### Crystals of space group Pm: maximum zone-centre phonon frequency without LO shift and mean nearest-neighbour distance

The table below lists the maximum zone-centre phonon frequency without LO shift and mean nearest-neighbour distance of 10 crystals of space group Pm, all calculated with PBEsol in VASP 6.6.1.

| crystal | max. phonon at Γ, no LO shift (cm⁻¹) | mean nearest-neighbour distance (Å) |
|---|---|---|
| AlIn2BN4 | 984.5 | 1.79 |
| Hf5GeN8 | 881.9 | 1.99 |
| ZrMoO5 | 862.5 | 1.88 |
| TaNbO5 | 834.9 | 1.92 |
| ScAlIn2N4 | 647.5 | 2.00 |
| ZnSnO2 | 492.5 | 2.01 |
| Al4As3P | 407.1 | 2.42 |
| ZnSnS2 | 294.2 | 2.40 |
| Mg4CdHgAs4 | 274.7 | 2.70 |
| ZnSnSe2 | 210.2 | 2.53 |

As a rule, a higher maximum zone-centre phonon frequency without LO shift tends to come with a smaller mean nearest-neighbour distance in this table, though not in every case. An exception appears with Hf5GeN8 and ZrMoO5. Although Hf5GeN8 has the higher maximum zone-centre phonon frequency without LO shift (881.9 cm⁻¹ against 862.5 cm⁻¹), its mean nearest-neighbour distance of 1.99 Å is larger than the 1.88 Å of ZrMoO5.

If we pick out the 3 crystals that contain tin, their mean maximum zone-centre phonon frequency without LO shift is 332.3 cm⁻¹, compared with 699.0 cm⁻¹ for the remaining ones. If we sort by maximum zone-centre phonon frequency without LO shift, AlIn2BN4 comes out on top with 984.5 cm⁻¹ and ZnSnSe2 ends up last with 210.2 cm⁻¹.